Each of the 7 aluminium-doped crystals that contain fluorine below was calculated with r2SCAN in VASP 6.6.1, and the table gives the resulting change in volume per atom and distance to the site's neighbours.

\begin{tabular}{lrrrr}
\hline
crystal & crystal structure & defect & change in volume (\%) & mean distance to neighbours (Å) \\
\hline
CsCdF3 & cubic perovskite & Al-doped, cell of 35 atoms & -1.502 & 1.846 \\
NiF2 & rutile & Al-doped, cell of 24 atoms & 0.017 & 1.824 \\
CsMnF3 & cubic perovskite & Al-doped, cell of 30 atoms & -0.152 & 1.834 \\
ZnF2 & rutile & Al-doped, cell of 24 atoms & 0.489 & 1.834 \\
Cs2CoF6 & Fm-3m & Al-doped, cell of 36 atoms & -0.756 & 1.819 \\
KNiF3 & cubic perovskite & Al-doped, cell of 30 atoms & 0.634 & 1.816 \\
CaMgF4 & I4\_1md & Al-doped, cell of 24 atoms & -3.121 & 1.841 \\
\hline
\end{tabular}

No crystal here has a change in volume per atom above that of Al-doped KNiF3, which is 0.634 %, and none has one below that of Al-doped CaMgF4, which is -3.121 %. As a tendency, the crystals with the larger changes in volume per atom are those with the smaller distances to the site's neighbours, with some exceptions. This does not hold for Al-doped ZnF2 against Al-doped Cs2CoF6. With 0.489 % its change in volume per atom is larger than the -0.756 % of Al-doped Cs2CoF6, but its distance to the site's neighbours is larger: 1.834 Å compared with 1.819 Å.